## Calculated defect formation energy and density of states near the Fermi level of tantalum vacancies

Calculations with LDA, run in the unnamed plane-wave code, supplied the defect formation energy and density of states near the Fermi level of the 7 tantalum vacancies collected in the table below.

```
crystal	crystal structure	defect	defect formation energy (eV)	DOS within 0.4 eV of the Fermi level (states/eV per atom)
HfTa2C3	Immm	Ta vacancy, cell of 29 atoms	5.8	0.241
Ta2Nb4C3	Cm	Ta vacancy (site 2 of 2), cell of 26 atoms	5.2	0.511
TaC	WC type	Ta vacancy, cell of 35 atoms	4.7	0.570
TaNbRu6	C2/m	Ta vacancy, cell of 31 atoms	4.1	1.099
TaNbN2	Imm2	Ta vacancy, cell of 31 atoms	3.9	0.222
Ta4GeC3	P-43m	Ta vacancy, cell of 63 atoms	3.9	0.417
TaRe	Cmmm	Ta vacancy, cell of 31 atoms	3.1	0.595
```

No consistent relation between the defect formation energy and the density of states near the Fermi level emerges from these values. The 4 crystals in the table that contain carbon have a mean defect formation energy of 4.9 eV, compared with 3.7 eV for the rest. The defect formation energy spans a range from 3.1 eV for the Ta vacancy in TaRe up to 5.8 eV for the Ta vacancy in HfTa2C3. Here the defects carry no charge, and their energies are calculated for exchange of atoms with the pure elements.